# Table of electron affinity and minimum direct gap for films that contain silicon

The table lists 17 films that contain silicon with their electron affinity and minimum direct gap. All values were calculated with PBE in VASP.

| crystal | crystal structure | film | electron affinity (eV) | minimum direct gap (eV) |
|---|---|---|---|---|
| HfSiO4(110) | I4_1/amd | 11.7 Å | 3.401 | 4.48 |
| Si2SO3(001) | – | 7 Å, S at the surface | 4.176 | 2.91 |
| Si3GeO8(100) | Cmmm | 9.1 Å | 4.874 | 2.86 |
| MgSiN2(110) | I-42d | 9.8 Å | 2.741 | 2.73 |
| SnSiO4(110) | C222_1 | 15.8 Å | 5.723 | 2.69 |
| SiS2(110) | I-42d | 9.5 Å | 4.300 | 2.49 |
| Li4SiGeS6(010) | Cm | 17.7 Å | 3.589 | 2.46 |
| GeSiC2(110) | I-42d | 9.5 Å, H-capped | 2.632 | 2.18 |
| SiGe3(11-20) | R3m | 4.0 Å, H-capped | 3.022 | 2.09 |
| Al2Ga2SiO8(001) | C2/m | 15.0 Å | 4.966 | 1.67 |
| SiGe2Sn(11-20) | R3m | 6.3 Å, H-capped | 3.546 | 1.43 |
| BaSiN2(001) | Cmce | 3.8 Å | 1.482 | 1.25 |
| Si3SnC4(11-20) | P3m1 | 6.4 Å | 4.475 | 0.94 |
| Si2GeC(100) | Pmn2_1 | 6.9 Å | 4.439 | 0.76 |
| Si3GeC2(100) | Imm2 | 6.5 Å | 4.707 | 0.57 |
| SiGeSn2(110) | Imm2 | 12.4 Å, H-capped | 4.077 | 0.57 |
| SiGe(100) | Pnma | 13.1 Å, H-capped | 3.877 | 0.50 |

HfSiO4(110) has the largest minimum direct gap in the table, 4.48 eV. SiGe(100) has the smallest, 0.50 eV. In this table, the minimum direct gap and the electron affinity show no clear relation.